Here we compare 6 crystals of space group Fm-3m that contain fluorine in terms of their Young's modulus, net spin moment per atom, Poisson's ratio and band gap. The values were computed with PBEsol, using the unnamed plane-wave code.

```json
[
  {"crystal": "SrMnF6", "Young's modulus (GPa)": 53.2, "net moment per atom (μB)": 0.4, "Poisson's ratio": 0.334, "band gap (eV)": 2.470},
  {"crystal": "MnZnF6", "Young's modulus (GPa)": 96.1, "net moment per atom (μB)": 0.4, "Poisson's ratio": 0.332, "band gap (eV)": 1.509},
  {"crystal": "BaMnF6", "Young's modulus (GPa)": 42.4, "net moment per atom (μB)": 0.4, "Poisson's ratio": 0.346, "band gap (eV)": 2.521},
  {"crystal": "CaMnF6", "Young's modulus (GPa)": 65.6, "net moment per atom (μB)": 0.4, "Poisson's ratio": 0.325, "band gap (eV)": 2.394},
  {"crystal": "MgMnF6", "Young's modulus (GPa)": 103.8, "net moment per atom (μB)": 0.4, "Poisson's ratio": 0.288, "band gap (eV)": 1.994},
  {"crystal": "ZrVF6", "Young's modulus (GPa)": 96.8, "net moment per atom (μB)": 0.0, "Poisson's ratio": 0.316, "band gap (eV)": 1.016}
]
```

The band gap is largest for BaMnF6 (2.521 eV) and smallest for ZrVF6 (1.016 eV). Crystals with a higher Young's modulus mostly show a smaller band gap, even if a few do not follow this pattern.

The tendency breaks down for MgMnF6 and MnZnF6: MgMnF6 has the higher Young's modulus of the two (103.8 GPa against 96.1 GPa), yet its band gap (1.994 eV) is larger than that of MnZnF6 (1.509 eV). A clear group trend appears in MgMnF6 1.994 eV, CaMnF6 2.394 eV, SrMnF6 2.470 eV, BaMnF6 2.521 eV, where the band gap increases step by step as one element moves down its group.